Calculation record: elastic constant C44, longitudinal speed of sound and Young's modulus of crystals of space group R-3m

The following table holds the elastic constant C44, longitudinal speed of sound and Young's modulus of 8 crystals of space group R-3m. The values come from calculations in UPET with PET-OMAD-S.

| crystal | C44 (GPa) | longitudinal speed of sound (km/s) | Young's modulus (GPa) |
|---|---|---|---|
| InSbTe2 | 34 | 2.93 | 44.9 |
| MgHfP2 | 50 | 5.08 | 122.5 |
| NbMo3 | 98 | 5.85 | 218.0 |
| YSc2In2N5 | 100 | 7.11 | 274.9 |
| SrNiF6 | 28 | 4.54 | 65.2 |
| NaAg4Sb2 | 10 | 2.85 | 36.8 |
| B6Sb | 118 | 8.62 | 295.5 |
| Hf2SiC | 82 | 4.90 | 199.4 |

The Young's modulus and the elastic constant C44 tend to rise together: where the Young's modulus is higher, the elastic constant C44 is mostly higher as well. Compared with InSbTe2, SrNiF6 has a higher Young's modulus (65.2 GPa against 44.9 GPa) but an elastic constant C44 that is lower (28 GPa against 34 GPa). This pair runs against the tendency. Of all entries, B6Sb has the highest elastic constant C44 (118 GPa) and NaAg4Sb2 the lowest elastic constant C44 (10 GPa).